For this table we took 7 crystals of two elements and ran optB88-vdW calculations in VASP 6.6.1 to get their mean nearest-neighbour distance, Fermi velocity and maximum atomic spin moment. The mean atomic mass column came from the formulas, not from the calculations.

```
crystal,structure,mean nearest-neighbour distance (Å),mean Fermi velocity (×10⁵ m/s),max. spin moment of an atom (μB),mean atomic mass (u)
MnPt,P4/mmm,2.71,5.297,3.79,125
MnAs,zinc blende,2.43,4.506,3.43,65
FeCo,CsCl type,2.45,3.527,2.69,57
MnAs,NiAs type,2.51,3.508,2.76,65
FeNi,WC type,2.50,3.103,2.43,57
NiPt3,Cu3Au type,2.75,2.787,0.72,161
Co3W,Cu3Au type,2.54,2.366,0.28,90
```

The highest Fermi velocity in the table belonged to MnPt (5.297 ×10⁵ m/s), and the lowest Fermi velocity belonged to Co3W (2.366 ×10⁵ m/s). As a tendency rather than a strict rule, the crystals with the larger maximum atomic spin moments also had the higher Fermi velocities. MnAs (NiAs type) and FeCo were among the cases that broke the trend. With 2.76 μB, MnAs (NiAs type) had a maximum atomic spin moment that was larger than the 2.69 μB of FeCo, and still its Fermi velocity of 3.508 ×10⁵ m/s was lower than the 3.527 ×10⁵ m/s of FeCo. Averaged over the 3 crystals that contain manganese, the Fermi velocity came to 4.437 ×10⁵ m/s, and over the rest to 2.946 ×10⁵ m/s.